Table of change in volume per atom, maximum atomic spin moment and distance to the site's neighbours: point defects in crystals that contain indium

For this sheet I ran PBE calculations in VASP on 7 point defects in crystals that contain indium. The table gives the resulting change in volume per atom, maximum atomic spin moment and distance to the site's neighbours.

```json
[
  {"crystal": "InSb", "crystal structure": "Cmc2_1", "defect": "12.5% Ti, +3.6% biaxial strain in the (11-20) plane", "change in volume (%)": -1.3, "max. spin moment of an atom (μB)": 0.816, "mean distance to neighbours (Å)": 2.7894},
  {"crystal": "Al2In3AsP4", "crystal structure": "Cm", "defect": "Ti-doped, cell of 30 atoms", "change in volume (%)": -0.9, "max. spin moment of an atom (μB)": 0.730, "mean distance to neighbours (Å)": 2.4513},
  {"crystal": "InGaZnO4", "crystal structure": "R3m", "defect": "P-doped, cell of 28 atoms", "change in volume (%)": 5.0, "max. spin moment of an atom (μB)": 0.269, "mean distance to neighbours (Å)": 2.4176},
  {"crystal": "Al3In2N5", "crystal structure": "R-3m", "defect": "Ti-doped, cell of 40 atoms", "change in volume (%)": -1.3, "max. spin moment of an atom (μB)": 0.823, "mean distance to neighbours (Å)": 2.2289},
  {"crystal": "MgGaInO4", "crystal structure": "R3m", "defect": "Li-doped, cell of 28 atoms", "change in volume (%)": 0.0, "max. spin moment of an atom (μB)": 0.172, "mean distance to neighbours (Å)": 2.0392},
  {"crystal": "InFeO3", "crystal structure": "R32", "defect": "Mn-doped, cell of 40 atoms", "change in volume (%)": -0.2, "max. spin moment of an atom (μB)": 3.823, "mean distance to neighbours (Å)": 2.0043},
  {"crystal": "Al2GaInO6", "crystal structure": "R3", "defect": "16.7% N", "change in volume (%)": 2.1, "max. spin moment of an atom (μB)": 0.517, "mean distance to neighbours (Å)": 2.0012}
]
```

The 3 crystals that contain gallium have a mean change in volume per atom of 2.4 %. For the others the mean is -0.9 %. The maximum atomic spin moment and the change in volume per atom tend to move in opposite directions: where the maximum atomic spin moment is larger, the change in volume per atom is mostly smaller. I note an exception in Mn-doped InFeO3 and InSb with 12.5% Ti: Mn-doped InFeO3 has the larger maximum atomic spin moment (3.823 μB, against 0.816 μB for InSb with 12.5% Ti), while its change in volume per atom of -0.2 % is larger than the -1.3 % of InSb with 12.5% Ti.